### Computed electron affinity, ionisation energy and minimum direct gap for films that contain oxygen

Calculated with PBEsol+D3 in GPAW 26.7.0, the electron affinity, ionisation energy and minimum direct gap of 7 films that contain oxygen are summarized in the following table. Structural relaxation had been carried out beforehand with r2SCAN.

```
crystal        crystal structure    film  electron affinity (eV)  ionisation energy (eV)  minimum direct gap (eV)
SnO2(0001)                P3_221  10.4 Å                     5.5                     7.3                    1.810
SiGeO4(100)                 Cmmm  15.2 Å                     5.1                     8.0                    2.854
GaAgO2(11-20)               R-3m   9.0 Å                     4.6                     5.3                    0.686
SiO2(001)                 rutile  12.1 Å                     4.1                     6.5                    2.414
Ga2O3(0001)                 R-3c   4.5 Å                     3.7                     6.1                    2.380
Li2SiO3(110)              Cmc2_1   9.3 Å                     1.3                     5.7                    4.374
MgSiO3(0001)                 R-3   4.6 Å                     1.0                     4.4                    3.503
```

A larger electron affinity is, for most entries, accompanied by a higher ionisation energy. One departure from this trend involves GaAgO2(11-20) and Ga2O3(0001): although the electron affinity of GaAgO2(11-20) is larger (4.6 eV versus 3.7 eV), its ionisation energy, 5.3 eV, is lower than that of Ga2O3(0001), 6.1 eV. Of all entries, SiGeO4(100) has the highest ionisation energy (8.0 eV) and MgSiO3(0001) the lowest (4.4 eV).